# Point defects in crystals that contain selenium: distance to the site's neighbours and maximum atomic spin moment

Calculations with PBE in Quantum ESPRESSO supplied the distance to the site's neighbours and maximum atomic spin moment shown for the 7 point defects in crystals that contain selenium in this table.

| crystal | crystal structure | defect | mean distance to neighbours (Å) | max. spin moment of an atom (μB) |
|---|---|---|---|---|
| Sr4Se3S | R-3m | Bi-doped, cell of 32 atoms | 3.25 | 0.36 |
| CrAgSeS | R3m | Sb-doped, cell of 28 atoms | 2.80 | 2.70 |
| GaIn3Se2S2 | Pm | Cd-doped, cell of 32 atoms | 2.71 | 0.07 |
| KNaLi2Se2 | P4mm | 12.5% P, +1% biaxial strain in the (001) plane | 2.63 | 0.40 |
| CoSe2 | Pa-3 | 12.5% Te | 2.56 | 0.90 |
| MnZnSe2 | R3m | 25% Cr | 2.53 | 4.24 |
| Cd2HgSeS2 | P3m1 | Mn-doped, cell of 24 atoms | 2.45 | 4.10 |

The largest distance to the site's neighbours in the set belongs to Bi-doped Sr4Se3S (3.25 Å), and the smallest belongs to Mn-doped Cd2HgSeS2 (2.45 Å). Crystals with a larger maximum atomic spin moment tend to have a smaller distance to the site's neighbours, though the trend is not strict.

Compare Sb-doped CrAgSeS with KNaLi2Se2 with 12.5% P. The former has the larger maximum atomic spin moment, 2.70 μB against 0.40 μB, but its distance to the site's neighbours is larger, 2.80 Å against 2.63 Å. Separating out the 4 crystals that contain sulfur gives a mean distance to the site's neighbours of 2.80 Å for that group and 2.57 Å for the remainder.